Comparing films with (10-11) faces by density of states near the Fermi level, work function, surface energy and mean nearest-neighbour distance

The table below lists the density of states near the Fermi level, work function, surface energy and mean nearest-neighbour distance of 7 films with (10-11) faces, all calculated with r2SCAN in the unnamed code.

```
crystal,crystal structure,film,DOS within 0.2 eV of the Fermi level (states/eV per atom),work function (eV),surface energy (J/m²),mean nearest-neighbour distance (Å)
GeSb2Te4(10-11),R-3m,3.8 Å,0.5,4.985,0.3,2.904
TiB2(10-11),P6/mmm,8.1 Å,0.2,4.584,3.2,1.917
Ag(10-11),P6_3/mmc,6.6 Å,0.3,4.411,1.0,2.845
ZrB2(10-11),P6/mmm,12.9 Å,0.2,4.096,2.9,2.032
Ti(10-11),P6/mmm,11.4 Å,1.3,4.018,2.2,2.659
Ta2N(10-11),P-31m,10.0 Å,0.6,3.619,3.1,2.093
ZrO(10-11),P-62m,5.2 Å,0.5,3.117,1.7,2.098
```

A quick scan shows that the surface energy ranges from 0.3 J/m² for GeSb2Te4(10-11) up to 3.2 J/m² for TiB2(10-11). As a general pattern, the mean nearest-neighbour distance tends to be smaller where the surface energy is higher. Some crystals may not follow it. Exceptions do occur, such as Ti(10-11) compared with ZrO(10-11). With 2.2 J/m² against 1.7 J/m², Ti(10-11) has the higher surface energy, but its mean nearest-neighbour distance (2.659 Å) is larger than that of ZrO(10-11) (2.098 Å).